### Table of formation energy and effective hole mass for crystals that contain indium

Using PBEsol in Quantum ESPRESSO, we calculate the formation energy and effective hole mass for each of 14 crystals that contain indium. The table shows the values.

```
crystal,structure,formation energy (eV/atom),hole mass (mₑ)
Al2In2Sb3As,Pmm2,-0.1177,0.069
Al5In2Sb5P2,Cm,-0.1721,0.266
In6AsP5,C222,-0.2050,0.082
ScIn5N6,Cm,-0.3255,0.238
Al4GaIn5P10,Pm,-0.3475,0.239
Al2Ga2InP5,R3m,-0.4142,0.301
GaInS3,R32,-0.5650,0.621
InI,Cmcm,-0.6010,0.189
ScGa2InN4,Pm,-0.7120,0.438
Sc2GaInSe6,R3,-1.0132,0.780
ScAl2InN4,R3m,-1.0557,0.702
Y4Sc2GaInN8,Cm,-1.3817,0.566
YSc4InN6,Cm,-1.6485,0.412
Al3InO6,Cm,-2.6512,2.844
```

In most cases, a higher formation energy goes with a smaller effective hole mass. Al5In2Sb5P2 and InI go against this tendency: Al5In2Sb5P2 has the higher formation energy (-0.1721 eV/atom against -0.6010 eV/atom), yet its effective hole mass is larger, 0.266 mₑ against 0.189 mₑ.